This table gives 7 crystals that contain phosphorus and their maximum zone-centre phonon frequency without LO shift, mean nearest-neighbour distance and formation energy. All values come from PET-OMat-S calculations run in UPET.

```
crystal    structure  max. phonon at Γ, no LO shift (cm⁻¹)  mean nearest-neighbour distance (Å)  formation energy (eV/atom)
Ta2VMoP4          Pm                                   418                                2.463                     −0.7336
In2B2SbP3       Fmm2                                   692                                2.189                      0.1333
TaWMo2P4        Amm2                                   430                                2.470                     −0.6565
Al6Sb5P         Pmm2                                   393                                2.592                     −0.2008
PdP2            C2/c                                   443                                2.271                     −0.4537
AlB2PN2           Cm                                  1389                                1.544                     −0.6091
Ga5AsP3N          Cm                                   540                                2.237                     −0.3133
```

- The lowest maximum zone-centre phonon frequency without LO shift is found for Al6Sb5P, with 393 cm⁻¹. The highest is found for AlB2PN2, with 1389 cm⁻¹.
- The mean nearest-neighbour distance and the maximum zone-centre phonon frequency without LO shift tend to move in opposite directions. A larger mean nearest-neighbour distance usually goes with a lower maximum zone-centre phonon frequency without LO shift.
- Compare TaWMo2P4 and Ta2VMoP4. The mean nearest-neighbour distance is 2.470 Å for TaWMo2P4 and 2.463 Å for Ta2VMoP4. The maximum zone-centre phonon frequency without LO shift is 430 cm⁻¹ for TaWMo2P4 and 418 cm⁻¹ for Ta2VMoP4. So TaWMo2P4 has the larger mean nearest-neighbour distance but the higher maximum zone-centre phonon frequency without LO shift.